**Crystals that contain niobium: calculated transverse speed of sound, bulk modulus, mean nearest-neighbour distance and Poisson's ratio**

For this exercise we take 11 crystals that contain niobium and tabulate their transverse speed of sound, bulk modulus, mean nearest-neighbour distance and Poisson's ratio, values that were calculated with PBEsol using the unnamed code.

| crystal | transverse speed of sound (km/s) | bulk modulus (GPa) | mean nearest-neighbour distance (Å) | Poisson's ratio |
|---|---|---|---|---|
| Ta2NbN3 (Amm2) | 4.38 | 354.9 | 2.21 | 0.2167 |
| NbWO4 (I-4m2) | 3.63 | 219.8 | 1.99 | 0.2825 |
| TiNbN2 (P-3m1) | 4.85 | 315.9 | 2.14 | 0.2760 |
| Nb2CoRu (P4/mmm) | 2.21 | 226.6 | 2.66 | 0.4023 |
| NbIr2Mo5 (P-4m2) | 3.01 | 292.6 | 2.55 | 0.3227 |
| Nb2As3P (Cm) | 3.73 | 143.3 | 2.57 | 0.2203 |
| Sr2HfNbO6 (P4/mmm) | 3.65 | 179.2 | 2.19 | 0.2864 |
| NbWMo2 (F-43m) | 3.10 | 266.6 | 2.74 | 0.3074 |
| Nb2Ni (I4/mcm) | 2.71 | 208.1 | 2.55 | 0.3577 |
| NbAs (NiAs type) | 2.83 | 162.8 | 2.62 | 0.3255 |
| Nb4W5 (P-3m1) | 2.62 | 255.7 | 2.73 | 0.3270 |

The transverse speed of sound ranges from 2.21 km/s for Nb2CoRu up to 4.85 km/s for TiNbN2. There is a general tendency for the Poisson's ratio to be lower in crystals whose transverse speed of sound is higher, even if not every pair follows it. One exception is TiNbN2 compared with Ta2NbN3. Its transverse speed of sound of 4.85 km/s exceeds the 4.38 km/s of Ta2NbN3, while its Poisson's ratio of 0.2760 is higher than the 0.2167 of Ta2NbN3.